The entries of the following table give the effective electron mass and band gap of 7 crystals of space group Cm that contain sulfur, as computed with LDA in CP2K 2026.2. Before these calculations, the structures were relaxed with a different method, PBEsol. Of the quantities in the table, the mean atomic mass is the one that follows from the formula rather than from a calculation.

| crystal | electron mass (mₑ) | mean atomic mass (u) | band gap (eV) |
|---|---|---|---|
| Mg2GeS2O2 | 0.264 | 31.1 | 0.855 |
| MnCdS2 | 0.230 | 57.9 | 1.169 |
| Cs4P2S5 | 0.967 | 68.5 | 1.929 |
| Sn4Se3S5 | 0.350 | 72.7 | 0.363 |
| Ge3TeSeS | 0.162 | 76.1 | 0.299 |
| Cd4Pb4SeS7 | 0.698 | 98.9 | 1.178 |
| ZnHgPb2S4 | 0.196 | 101.1 | 0.555 |

Sorting the crystals by band gap reveals a general tendency for the effective electron mass to be larger where the band gap is larger. Comparing MnCdS2 with Sn4Se3S5 shows a departure from the tendency: MnCdS2 has the larger band gap (1.169 eV versus 0.363 eV) but the smaller effective electron mass (0.230 mₑ versus 0.350 mₑ). Comparing MnCdS2 with Cd4Pb4SeS7 is instructive here: their band gap differs only slightly, 1.169 eV against 1.178 eV, while their effective electron mass is clearly different, 0.230 mₑ against 0.698 mₑ. The two ends of the range in effective electron mass are marked by Cs4P2S5, with 0.967 mₑ, and by Ge3TeSeS, with 0.162 mₑ.